Listed below are 7 crystals that contain nitrogen together with their transverse speed of sound, mean nearest-neighbour distance and bulk modulus. These values were obtained from PBEsol calculations in the unnamed code.

```
crystal           transverse speed of sound (km/s)  mean nearest-neighbour distance (Å)  bulk modulus (GPa)
Zr3CN2 (P-3m1)                                 4.9                               2.2830               256.6
In3AsN2 (I-4m2)                                2.0                               2.2630                97.4
Sc2InN3 (I4/mmm)                               4.7                               2.2132               199.5
NbMo2N3 (P6_322)                               4.9                               2.1745               364.1
ZrMo3CN3 (P3m1)                                5.1                               2.1702               334.9
VMoN2 (P-6m2)                                  5.5                               2.0898               368.4
Ti3CrN4 (Pm-3m)                                5.7                               2.0871               292.9
```

A tendency is apparent: where the mean nearest-neighbour distance is larger, the transverse speed of sound is usually lower. The tendency is not followed by Zr3CN2 and Sc2InN3. Here Zr3CN2 has the larger mean nearest-neighbour distance, 2.2830 Å compared with 2.2132 Å, while its transverse speed of sound of 4.9 km/s is higher than the value of 4.7 km/s for Sc2InN3. At 5.7 km/s, the transverse speed of sound of Ti3CrN4 is the highest in this set. That of In3AsN2, at 2.0 km/s, is the lowest.